Calculated band gap, mean nearest-neighbour distance and Young's modulus of crystals that contain chlorine

The table below lists the band gap, mean nearest-neighbour distance and Young's modulus of 9 crystals that contain chlorine. All values were calculated with PBEsol in VASP.

| crystal | band gap (eV) | mean nearest-neighbour distance (Å) | Young's modulus (GPa) |
|---|---|---|---|
| Cs2TeBr5Cl (I4mm) | 2.0 | 2.92 | 16.0 |
| Rb2NaYCl6 (Fm-3m) | 5.0 | 2.83 | 27.5 |
| KHgCl3 (cubic perovskite) | 0.0 | 2.83 | 26.2 |
| AlCl3 (R-3c) | 3.4 | 2.33 | 81.0 |
| Cs2TeICl5 (I4mm) | 2.1 | 2.85 | 14.9 |
| K2Na2AsCl (Pmn2_1) | 0.0 | 3.03 | 17.1 |
| Ag5I2Cl3 (Immm) | 0.6 | 2.76 | 28.0 |
| Ba2BiSbCl2O4 (Amm2) | 3.0 | 2.44 | 57.7 |
| Cu4BrCl3 (P-43m) | 0.5 | 2.31 | 31.5 |

Looking at the Young's modulus column, AlCl3 comes out on top with 81.0 GPa and Cs2TeICl5 at the bottom with 14.9 GPa. As a general tendency, the Young's modulus and the mean nearest-neighbour distance move in opposite directions: crystals whose Young's modulus is higher usually have a smaller mean nearest-neighbour distance. Cs2TeICl5 and K2Na2AsCl are one counterexample. The Young's modulus of K2Na2AsCl (17.1 GPa) is higher than that of Cs2TeICl5 (14.9 GPa), but the mean nearest-neighbour distance of K2Na2AsCl (3.03 Å) is larger than that of Cs2TeICl5 (2.85 Å).

These results do not tell whether every crystal listed can actually be made. Some are known only from calculations.